Here we collect 14 crystals of space group P2/m. For each one the table gives the bulk modulus, formation energy and shear modulus, calculated with SevenNet-0 using SevenNet 0.13.0.

<table>
<tr><th>crystal</th><th>bulk modulus (GPa)</th><th>formation energy (eV/atom)</th><th>shear modulus (GPa)</th></tr>
<tr><td>Y4As3F3</td><td>67</td><td>-2.358</td><td>21.68</td></tr>
<tr><td>Mg3ZnCdO5</td><td>152</td><td>-2.072</td><td>60.76</td></tr>
<tr><td>ScInCu2O4</td><td>130</td><td>-1.788</td><td>31.95</td></tr>
<tr><td>YScAl2N4</td><td>227</td><td>-1.384</td><td>84.96</td></tr>
<tr><td>ScAl2InN4</td><td>207</td><td>-0.950</td><td>107.26</td></tr>
<tr><td>Pb6SeS5</td><td>48</td><td>-0.547</td><td>22.21</td></tr>
<tr><td>CrMo3N4</td><td>345</td><td>-0.472</td><td>131.75</td></tr>
<tr><td>MnCoAs2P2</td><td>167</td><td>-0.412</td><td>45.07</td></tr>
<tr><td>NbW2Mo</td><td>262</td><td>-0.157</td><td>41.63</td></tr>
<tr><td>Fe2NiPt3</td><td>172</td><td>-0.153</td><td>50.98</td></tr>
<tr><td>MgCdB4C4</td><td>149</td><td>-0.042</td><td>49.20</td></tr>
<tr><td>CoNi2Pt</td><td>240</td><td>-0.036</td><td>68.37</td></tr>
<tr><td>Cu3Ag3Au2Sn4</td><td>61</td><td>0.001</td><td>8.38</td></tr>
<tr><td>ZrTaW2</td><td>181</td><td>0.037</td><td>17.08</td></tr>
</table>

Among these crystals, CrMo3N4 has the highest bulk modulus (345 GPa) and Pb6SeS5 the lowest (48 GPa). Crystals with a higher shear modulus tend to have a higher bulk modulus as well, though not in every case. Compare Mg3ZnCdO5 with NbW2Mo: Mg3ZnCdO5 has a higher shear modulus (60.76 GPa versus 41.63 GPa), and still its bulk modulus of 152 GPa is lower than the 262 GPa of NbW2Mo. Taking only the 3 crystals that contain nitrogen, the mean bulk modulus comes to 260 GPa. The rest of the table gives 148 GPa.